**Crystals that contain tellurium and their calculated minimum optical phonon frequencies**

This table reports calculated minimum optical phonon frequencies for 8 crystals that contain tellurium. The calculations used CHGNet 0.3.0 in the chgnet package. The mean atomic mass follows from the formula alone and was not calculated.

| crystal | structure | mean atomic mass (u) | min. optical phonon at Γ (cm⁻¹) |
|---|---|---|---|
| SnPbTe2 | Pmm2 | 145.28 | 20.7 |
| NaSbTe2 | R-3m | 99.99 | 37.1 |
| Sn2TeS | P4/mmm | 99.27 | -99.5 |
| Cd2TeS | P4/mmm | 96.12 | -111.5 |
| CoNiTe2 | P-3m1 | 93.21 | -86.8 |
| GeSnTeS | R3m | 87.75 | -38.4 |
| MgPb2TeO6 | Fm-3m | 66.23 | -163.1 |
| ZnTeO4 | P2/c | 42.83 | 82.8 |

Within the present data, the mean atomic mass gives no clear indication of the minimum optical phonon frequency. The minimum optical phonon frequency ranges from -163.1 cm⁻¹ for MgPb2TeO6 to 82.8 cm⁻¹ for ZnTeO4. NaSbTe2 and Sn2TeS have nearly the same mean atomic mass (99.99 u and 99.27 u), but their minimum optical phonon frequency differs clearly: 37.1 cm⁻¹ against -99.5 cm⁻¹. The phonon frequencies in the table follow the usual convention: an imaginary frequency is reported as a negative number. A structure with such a frequency is not stable in this form.